Worked example: density of states near the Fermi level, distance to the site's neighbours and change in volume per atom of point defects in crystals that contain silicon

The table below lists the density of states near the Fermi level, distance to the site's neighbours and change in volume per atom of 16 point defects in crystals that contain silicon, all calculated with rSCAN in VASP 6.6.1.

```json
[
  {"crystal": "CoNiSi4", "crystal structure": "R-3m", "defect": "25% Sn", "DOS within 0.4 eV of the Fermi level (states/eV per atom)": 0.25, "mean distance to neighbours (Å)": 2.712, "change in volume (%)": 14.507},
  {"crystal": "NiPt3Si4", "crystal structure": "Pm", "defect": "25% Sb", "DOS within 0.4 eV of the Fermi level (states/eV per atom)": 0.30, "mean distance to neighbours (Å)": 2.765, "change in volume (%)": 9.520},
  {"crystal": "TiTaSi4", "crystal structure": "P2_1/m", "defect": "6.25% Bi", "DOS within 0.4 eV of the Fermi level (states/eV per atom)": 0.43, "mean distance to neighbours (Å)": 2.776, "change in volume (%)": 4.860},
  {"crystal": "Ta5Si3", "crystal structure": "I4/mcm", "defect": "16.7% Sb", "DOS within 0.4 eV of the Fermi level (states/eV per atom)": 0.41, "mean distance to neighbours (Å)": 2.726, "change in volume (%)": 3.977},
  {"crystal": "CoNi2RuSi8", "crystal structure": "P2/m", "defect": "Zn-doped, cell of 24 atoms", "DOS within 0.4 eV of the Fermi level (states/eV per atom)": 0.25, "mean distance to neighbours (Å)": 2.480, "change in volume (%)": 3.117},
  {"crystal": "Si6GeC5", "crystal structure": "Pmm2", "defect": "16.7% Ga", "DOS within 0.4 eV of the Fermi level (states/eV per atom)": 0.20, "mean distance to neighbours (Å)": 1.991, "change in volume (%)": 2.663},
  {"crystal": "Ti2SiGe", "crystal structure": "C2/m", "defect": "25% As", "DOS within 0.4 eV of the Fermi level (states/eV per atom)": 0.53, "mean distance to neighbours (Å)": 2.886, "change in volume (%)": 2.089},
  {"crystal": "Ni5Pt3Si2Ge2", "crystal structure": "P3m1", "defect": "11.1% Zn", "DOS within 0.4 eV of the Fermi level (states/eV per atom)": 0.33, "mean distance to neighbours (Å)": 2.746, "change in volume (%)": 1.850},
  {"crystal": "Ca3LaSi8", "crystal structure": "P-4m2", "defect": "12.5% Al", "DOS within 0.4 eV of the Fermi level (states/eV per atom)": 0.26, "mean distance to neighbours (Å)": 2.437, "change in volume (%)": 0.657},
  {"crystal": "NbSi2C3", "crystal structure": "P3m1", "defect": "5.56% B", "DOS within 0.4 eV of the Fermi level (states/eV per atom)": 0.27, "mean distance to neighbours (Å)": 2.069, "change in volume (%)": 0.530},
  {"crystal": "PdPtSi2", "crystal structure": "P2_1/m", "defect": "25% Al, −2% biaxial strain in the (100) plane", "DOS within 0.4 eV of the Fermi level (states/eV per atom)": 0.21, "mean distance to neighbours (Å)": 2.598, "change in volume (%)": 0.303},
  {"crystal": "Si2Ge3Sn5", "crystal structure": "Cm", "defect": "16.7% Al", "DOS within 0.4 eV of the Fermi level (states/eV per atom)": 0.15, "mean distance to neighbours (Å)": 2.579, "change in volume (%)": 0.226},
  {"crystal": "Mo4SiGe7", "crystal structure": "Pm", "defect": "14.3% Al", "DOS within 0.4 eV of the Fermi level (states/eV per atom)": 0.27, "mean distance to neighbours (Å)": 2.612, "change in volume (%)": 0.032},
  {"crystal": "Pd6SiGe2", "crystal structure": "P-6", "defect": "25% Ga", "DOS within 0.4 eV of the Fermi level (states/eV per atom)": 0.26, "mean distance to neighbours (Å)": 2.448, "change in volume (%)": -0.032},
  {"crystal": "Zr2TiPdSi4", "crystal structure": "Pm", "defect": "25% Ga", "DOS within 0.4 eV of the Fermi level (states/eV per atom)": 0.53, "mean distance to neighbours (Å)": 2.695, "change in volume (%)": -0.285},
  {"crystal": "Si2Ge5Sn", "crystal structure": "P3m1", "defect": "As-doped, cell of 32 atoms", "DOS within 0.4 eV of the Fermi level (states/eV per atom)": 0.15, "mean distance to neighbours (Å)": 2.515, "change in volume (%)": -1.055}
]
```

In most cases, a crystal whose density of states near the Fermi level is higher also has a larger distance to the site's neighbours. Compare NbSi2C3 with 5.56% B with PdPtSi2 with 25% Al. Although NbSi2C3 with 5.56% B has the higher density of states near the Fermi level of the two (0.27 states/eV per atom and 0.21 states/eV per atom), its distance to the site's neighbours of 2.069 Å is smaller than the 2.598 Å of PdPtSi2 with 25% Al. The mean distance to the site's neighbours is 2.786 Å for the 3 crystals that contain titanium, and 2.514 Å for those that do not. The largest distance to the site's neighbours in this table is that of Ti2SiGe with 25% As, 2.886 Å, while the smallest is that of Si6GeC5 with 16.7% Ga, 1.991 Å.